## Band gap and effective hole mass calculated for crystals of space group C2 that contain oxygen

The following table contains band gap and effective hole mass for 7 crystals of space group C2 that contain oxygen. The values were calculated with VASP at the PBEsol level.

| crystal | band gap (eV) | hole mass (mₑ) |
|---|---|---|
| Sn3CO8 | 1.1 | 3.04 |
| WSnO5 | 2.3 | 2.99 |
| CdSi2SnO7 | 2.7 | 1.79 |
| Cs2Ag2SiGeO6 | 1.5 | 1.16 |
| Rb2Ag2SiGeO6 | 1.4 | 1.12 |
| K2Ag2SiGeO6 | 1.2 | 1.11 |
| Lu4S5O | 2.2 | 0.94 |

The effective hole mass ranges from 0.94 mₑ for Lu4S5O to 3.04 mₑ for Sn3CO8. No clear relation between the band gap and the effective hole mass is apparent in this table. Along K2Ag2SiGeO6 1.11 mₑ, Rb2Ag2SiGeO6 1.12 mₑ, Cs2Ag2SiGeO6 1.16 mₑ, where only one element changes down a group of the periodic table, the effective hole mass increases steadily.